**Data for crystals that contain hydrogen: band gaps**

Values of band gaps are given for 7 crystals that contain hydrogen. They were obtained from PBEsol calculations run in the unnamed code. The column of mean atomic mass is obtained directly from the composition.

```
crystal           mean atomic mass (u)  band gap (eV)
Ca3SnH2 (Cmcm)                    40.2            0.1
BaAlSiH (P3m1)                    48.4            0.7
BaAlGeH (P3m1)                    59.5            0.7
LiLa2HO3 (Immm)                   47.7            1.8
InHO2 (Pnnm)                      37.0            2.0
KH (zinc blende)                  20.1            3.5
KHF2 (I4/mcm)                     19.5            7.1
```

The band gap is largest for KHF2 and smallest for Ca3SnH2, at 7.1 eV and 0.1 eV respectively. Crystals with a higher mean atomic mass tend to have a smaller band gap. An exception is BaAlSiH: its mean atomic mass is higher than that of Ca3SnH2 (48.4 u against 40.2 u), yet its band gap is larger (0.7 eV against 0.1 eV).

The band gaps obtained with PBEsol are as a rule smaller than measured band gaps.